**Calculated formation energy, volume per atom and density of crystals of three elements**

The table lists the formation energy, volume per atom and density of 18 crystals of three elements, calculated with PBEsol in the unnamed code. The values of mean atomic mass were taken from the formulas and were not part of the computed results.

| crystal | structure | formation energy (eV/atom) | volume per atom (Å³) | mean atomic mass (u) | density (g/cm³) |
|---|---|---|---|---|---|
| Sr2LiPt | R3m | -0.453 | 31.44 | 94.32 | 4.981 |
| Al3In2As5 | Imm2 | -0.331 | 24.80 | 68.52 | 4.587 |
| ZrHfSe4 | P2_1/m | -1.278 | 22.38 | 97.60 | 7.243 |
| BaNiIr2 | R3m | -0.083 | 22.03 | 145.12 | 10.939 |
| Al2AsP | R3m | -0.501 | 21.61 | 39.96 | 3.070 |
| Li6ZnAg | R-3m | -0.100 | 16.08 | 26.86 | 2.774 |
| Zr2Ga6C | Fm-3m | 0.061 | 16.01 | 68.09 | 7.062 |
| MgHfF6 | R-3 | -3.706 | 15.80 | 39.60 | 4.162 |
| PtRhMo6 | Pm-3 | -0.064 | 15.08 | 109.21 | 12.023 |
| PdPtGe | Pm | -0.502 | 15.00 | 124.71 | 13.806 |
| AgRu2W | Heusler | 0.361 | 14.66 | 123.46 | 13.985 |
| ZrWN | P4/nmm | -0.288 | 14.17 | 96.36 | 11.293 |
| Al2RhRu | P4/mmm | -0.893 | 13.13 | 64.49 | 8.154 |
| MnCrP2 | Pnnm | -0.572 | 11.80 | 42.22 | 5.940 |
| BeAgN | P2_1/c | -0.196 | 11.46 | 43.63 | 6.323 |
| Nb5CN4 | I4/m | -1.085 | 10.63 | 53.26 | 8.318 |
| MnFeCo | P3m1 | 0.030 | 10.05 | 56.57 | 9.345 |
| Si3SnO8 | Immm | -2.404 | 8.92 | 27.58 | 5.132 |

Of the crystals in the table, AgRu2W had the highest density (13.985 g/cm³) and Li6ZnAg the lowest density (2.774 g/cm³). The mean atomic mass tended to be higher where the density was higher, with some exceptions. An exception was Nb5CN4, whose density of 8.318 g/cm³ exceeded the 4.981 g/cm³ of Sr2LiPt, while its mean atomic mass of 53.26 u was lower than the 94.32 u of Sr2LiPt. Because density is mean atomic mass over volume per atom, the larger volume per atom of Sr2LiPt (31.44 Å³, against 10.63 Å³ for Nb5CN4) makes it less dense than Nb5CN4 despite its heavier atoms. Another exception concerned BeAgN and Al3In2As5. The density of BeAgN, 6.323 g/cm³, was higher than the 4.587 g/cm³ of Al3In2As5, whereas its mean atomic mass, 43.63 u, was lower than the 68.52 u found for Al3In2As5. Although the atoms of Al3In2As5 are heavier, it is the less dense of the two because they take up more room, with a volume per atom of 24.80 Å³ against 11.46 Å³ for BeAgN.